Calculations with LDA in SIESTA 5.4.2 supply the electron affinity, band gap and ionisation energy of 10 films that contain lead, which the following table sets side by side. The atomic positions and cell shapes are relaxed beforehand with PBEsol.

| crystal | crystal structure | film | electron affinity (eV) | band gap (eV) | ionisation energy (eV) |
|---|---|---|---|---|---|
| WPbS4(001) | I4_1/a | 7.8 Å | 5.22 | 0.828 | 6.050 |
| CdPb2SeS2(10-10) | P-3m1 | 10.7 Å | 4.61 | 0.564 | 5.171 |
| Sn4PbSe5(100) | I4/mmm | 8.5 Å | 4.03 | 0.687 | 4.713 |
| Pb2TeS(11-20) | R-3m | 8.7 Å | 3.83 | 1.011 | 4.840 |
| PbTe(001) | rock salt | 6.4 Å | 3.55 | 1.150 | 4.703 |
| HfPbO3(001) | Pnma | 11.6 Å | 3.49 | 2.063 | 5.550 |
| Pb5Te2S3(11-20) | R-3m | 4.3 Å | 3.42 | 1.383 | 4.800 |
| Pb2SeS(110) | P4/mmm | 6.0 Å | 3.36 | 1.291 | 4.654 |
| CsPbBr3(010) | Pnma | 4.5 Å | 2.48 | 3.816 | 6.300 |
| Ba2PbO4(001) | I4/mmm | 19.9 Å | 2.48 | 1.334 | 3.817 |

Sort the crystals by band gap, and their electron affinities mostly run the other way. The trend does not hold for HfPbO3(001) and Pb2SeS(110). The band gap of HfPbO3(001) (2.063 eV) exceeds that of Pb2SeS(110) (1.291 eV), while the electron affinity of HfPbO3(001) (3.49 eV) is larger than the 3.36 eV of Pb2SeS(110). Among the crystals, 5 contain sulfur. Their mean electron affinity is 4.09 eV, against 3.21 eV for all the others.